## Calculated electron affinity, minimum direct gap and ionisation energy for films with (010) faces

For this table I ran VASP with HSEsol on 13 films with (010) faces and took their electron affinity, minimum direct gap and ionisation energy from the output. The structures themselves come from an earlier relaxation with PBEsol.

| crystal | crystal structure | film | electron affinity (eV) | minimum direct gap (eV) | ionisation energy (eV) |
|---|---|---|---|---|---|
| GaIn2As3(010) | Cc | 19.0 Å | 4.203 | 1.1 | 5.307 |
| PbTe(010) | – | 8 Å, Te at the surface | 4.116 | 0.9 | 5.050 |
| GaIn3N4(010) | Cm | 6.9 Å | 4.541 | 1.6 | 6.125 |
| AlGa3InAs5(010) | Imm2 | 8.1 Å | 3.862 | 1.8 | 5.403 |
| Pb3SeS2(010) | Immm | 12.0 Å | 3.295 | 1.5 | 4.811 |
| Ge3TeSeS(010) | Cm | 5.9 Å | 4.183 | 1.1 | 5.046 |
| Sn2Sb2Te5(010) | Cm | 12.4 Å | 4.033 | 0.9 | 4.869 |
| InTe(010) | C2/m | 8.9 Å | 4.357 | 1.2 | 5.363 |
| CaF2(010) | – | 7 Å, F at the surface | 1.063 | 8.5 | 9.497 |
| Si5Ge(010) | Imm2 | 11.6 Å, H-capped | 3.486 | 1.5 | 4.997 |
| Sb2TeSeS(010) | P2_1/m | 4.1 Å | 3.503 | 2.4 | 5.842 |
| TiSiN2O(010) | Cc | 5.8 Å | 2.888 | 3.2 | 6.101 |
| Sc5Al5In10As4N16(010) | – | 8 Å, As at the surface | 4.229 | 1.9 | 6.108 |

As far as I can see, ionisation energy and minimum direct gap tend to rise together here. PbTe(010) and Pb3SeS2(010) don't fit the trend. Although PbTe(010) has the higher ionisation energy (5.050 eV versus 4.811 eV), its minimum direct gap is smaller: 0.9 eV against 1.5 eV.